I calculated the effective electron masses of 13 crystals of three elements with PBE, using CP2K, and collect the results in the table below. For the geometries, I used structures relaxed beforehand with a different method, PBEsol. The mean atomic mass follows from the formula and does not depend on the calculations.

```
crystal           structure  mean atomic mass (u)  electron mass (mₑ)
SrPbF4                 R-3m                  61.8               0.585
CrBiO3                  R32                  61.8               1.307
CdSnO3                  R-3                  55.8               0.164
WSnO5                    Pm                  54.6               0.472
Zr3Hf2O10            I4/mmm                  52.7               0.871
LaY3O6                   R3                  50.2               0.565
HfTiO4               P2_1/m                  48.4               1.823
GaInO3                   Cm                  46.5               0.182
LaAlO3     cubic perovskite                  42.8               0.435
Al3InO6                  Pm                  29.2               0.535
NaLiS2             P6_3/mmc                  23.5               0.385
TiSi3O8                Immm                  21.7               1.498
NaLi4F5              I4/mmm                  14.6               0.848
```

Of the crystals in the table, HfTiO4 has the largest effective electron mass, 1.823 mₑ, and CdSnO3 has the smallest, 0.164 mₑ. The mean atomic mass and the effective electron mass show no consistent relation across these crystals.